### A table of density of states near the Fermi level and work function for films with (110) faces

In the table that follows, each of 13 films with (110) faces is listed with its density of states near the Fermi level and work function, as calculated in GPAW 26.7.0 with LDA. The crystal structures used here had been relaxed beforehand with another method, PBEsol.

| crystal | crystal structure | film | DOS within 0.2 eV of the Fermi level (states/eV per atom) | work function (eV) |
|---|---|---|---|---|
| YCu(110) | CsCl type | 4.8 Å | 1.171 | 3.348 |
| HfTaC2(110) | P4/mmm | 9.0 Å | 0.222 | 3.799 |
| Li2GaPd(110) | F-43m | 6.4 Å | 0.500 | 3.848 |
| Sc2ZnPb(110) | P4/mmm | 9.8 Å | 1.111 | 4.157 |
| NbC(110) | zinc blende | 8.5 Å | 0.436 | 4.278 |
| WMoN(110) | I4_1md | 7.5 Å | 0.623 | 4.572 |
| WSi2(110) | I4/mmm | 11.4 Å | 0.474 | 4.591 |
| NiSiGe(110) | half-Heusler | 3.9 Å | 0.411 | 4.771 |
| Zn2InCdPt4(110) | – | 8 Å, In at the surface | 0.484 | 4.897 |
| MnAu4(110) | I4/m | 9.1 Å | 0.357 | 5.079 |
| Al2CoRu(110) | P4/mmm | 6.2 Å | 1.104 | 5.079 |
| BeCo2Si(110) | Heusler | 5.6 Å | 0.748 | 5.328 |
| PtIr4(110) | I4/m | 12.9 Å | 1.143 | 5.468 |

No clear connection between the work function and the density of states near the Fermi level can be read from these values.